Below you will find 9 crystals of space group Pm that contain silicon, together with their density, formation energy and mean nearest-neighbour distance. These numbers were calculated using VASP and PBE. Unlike the other columns, the mean atomic mass is simply worked out from the formula of each crystal.

| crystal | mean atomic mass (u) | density (g/cm³) | formation energy (eV/atom) | mean nearest-neighbour distance (Å) |
|---|---|---|---|---|
| Hf4PtSi3 | 124.2 | 11.501 | -0.846 | 2.61 |
| Zr4Pt3RuSi4 | 97.0 | 9.787 | -1.110 | 2.57 |
| Ni7IrSi6Ge2 | 57.3 | 7.361 | -0.468 | 2.32 |
| Ti4PdPt3Si8 | 69.2 | 7.276 | -0.489 | 2.48 |
| Zr4PtSi3 | 80.5 | 7.235 | -0.929 | 2.63 |
| Si3Pb3N8 | 58.4 | 6.790 | 0.187 | 1.86 |
| Ti4PtSi3 | 58.9 | 6.226 | -0.730 | 2.51 |
| Si3Sn2Pb3 | 117.9 | 6.046 | 0.309 | 2.61 |
| SiGeSn | 73.1 | 4.592 | 0.094 | 2.50 |

In most cases, a crystal whose mean nearest-neighbour distance is larger also has a higher mean atomic mass. Not every pair follows this. The mean atomic mass of Zr4PtSi3 (80.5 u) is lower than that of Hf4PtSi3 (124.2 u), even though Zr4PtSi3 has a larger mean nearest-neighbour distance, 2.63 Å against 2.61 Å. The series Ti4PtSi3 2.51 Å, Zr4PtSi3 2.63 Å, Hf4PtSi3 2.61 Å changes just one element, going down a group of the periodic table. The mean nearest-neighbour distance, however, goes up at some steps and down at others. PBE usually gives volumes slightly larger than measured ones, and so densities that are slightly too low. Calculations of this kind do not tell us whether all of these crystals can actually be made, and some exist only on paper.